Comparing band gaps among crystals of three elements

Here we look at 8 crystals of three elements. Their band gaps, as listed below, are results of calculations with revPBE+D3(BJ), performed in CP2K. All structures had been relaxed beforehand, using r2SCAN. The mean atomic mass is included for comparison. It is fixed by the formula and is not a computed result.

| crystal | structure | mean atomic mass (u) | band gap (eV) |
|---|---|---|---|
| Mg4PBr5 | P-62m | 52.8 | 2.165 |
| ZnSnN2 | Ima2 | 53.0 | 0.000 |
| Li2BrCl | Fd-3m | 32.3 | 5.393 |
| Li2BrCl | P4/mmm | 32.3 | 5.771 |
| AlIn2As3 | Pm | 80.2 | 0.323 |
| Li2BrCl | R-3m | 32.3 | 5.317 |
| Li2BrCl | Imma | 32.3 | 5.467 |
| BaAlSi | P-6m2 | 64.1 | 0.000 |

Broadly speaking, the mean atomic mass decreases as the band gap increases in this set, so that a larger band gap generally means a lower mean atomic mass. The trend does not hold for AlIn2As3 and ZnSnN2. Although the band gap of AlIn2As3 is larger (0.323 eV compared with 0.000 eV), its mean atomic mass of 80.2 u is higher than the 53.0 u of ZnSnN2. If we separate the 4 crystals that contain chlorine from the rest, we find an average band gap of 5.487 eV for this group and 0.622 eV for the remaining crystals.